### Lattice parameter a and shear modulus for crystals of space group Amm2 that contain platinum: calculated values

We computed lattice parameter a and shear modulus with PBEsol in the unnamed plane-wave code for 7 crystals of space group Amm2 that contain platinum, and the table gives the results.

| crystal | a (Å) | shear modulus (GPa) |
|---|---|---|
| Cs2PtI3Cl | 5.006 | 5.32 |
| Th2Al5Pt | 4.440 | 33.71 |
| Al4CoNiPt2 | 4.267 | 35.97 |
| AgAu2Pt3 | 4.762 | 60.26 |
| Pd5PtSi3 | 3.512 | 61.20 |
| Ni2Pd3PtSi3 | 3.524 | 68.57 |
| Ni3Pd2PtSi3 | 3.482 | 69.81 |

- If you compare crystals two at a time, the one with the higher shear modulus mostly has the smaller lattice parameter a.
- The tendency does not hold for AgAu2Pt3 compared with Th2Al5Pt. Although the shear modulus of AgAu2Pt3 is higher, at 60.26 GPa against 33.71 GPa, its lattice parameter a of 4.762 Å is larger than the 4.440 Å of Th2Al5Pt.
- At one end of the shear modulus range we find Ni3Pd2PtSi3 with 69.81 GPa, and at the other end Cs2PtI3Cl with 5.32 GPa.
- The 3 crystals that contain palladium have a mean shear modulus of 66.53 GPa, and the others one of 33.81 GPa.
- Compare AgAu2Pt3 and Pd5PtSi3: almost equal in shear modulus (60.26 GPa against 61.20 GPa), but well apart in lattice parameter a (4.762 Å against 3.512 Å).